The table covers 7 point defects in crystals that contain gallium. For each one it lists the maximum gap near the Fermi level and maximum atomic spin moment, as calculated in SIESTA 5.4.2 with LDA. The structures used here had already been relaxed with another method, r2SCAN.

| crystal | crystal structure | defect | max. gap near the Fermi level (eV) | max. spin moment of an atom (μB) |
|---|---|---|---|---|
| GaBO3 | R-3c | Ge-doped, cell of 40 atoms | 2.58 | 0.3 |
| Ga2O3 | R-3c | Ga vacancy, cell of 39 atoms | 2.49 | 0.5 |
| AlGaB4N6 | Pm | B vacancy (site 3 of 4), cell of 23 atoms | 2.16 | 0.4 |
| SrAlGaS4 | P4/nbm | Sn-doped, cell of 28 atoms | 2.00 | 0.2 |
| GaN | wurtzite | Na-doped, cell of 36 atoms | 1.65 | 0.3 |
| GaInO3 | R32 | Zn-doped, cell of 40 atoms | 1.59 | 0.1 |
| Ga3AlN4 | P-43m | Pb-doped, cell of 32 atoms | 1.39 | 0.2 |

On the whole, maximum gap near the Fermi level and maximum atomic spin moment move in the same direction here. Crystals with a larger maximum gap near the Fermi level mostly show a larger maximum atomic spin moment. Ge-doped GaBO3 and the B vacancy in AlGaB4N6 run against this: Ge-doped GaBO3 has the larger maximum gap near the Fermi level (2.58 eV against 2.16 eV), yet its maximum atomic spin moment is smaller (0.3 μB against 0.4 μB). The 3 crystals that contain nitrogen have a mean maximum gap near the Fermi level of 1.73 eV. For the others the mean is 2.17 eV. If we sort the table by maximum gap near the Fermi level, Ge-doped GaBO3 comes out on top with 2.58 eV and Pb-doped Ga3AlN4 at the bottom with 1.39 eV.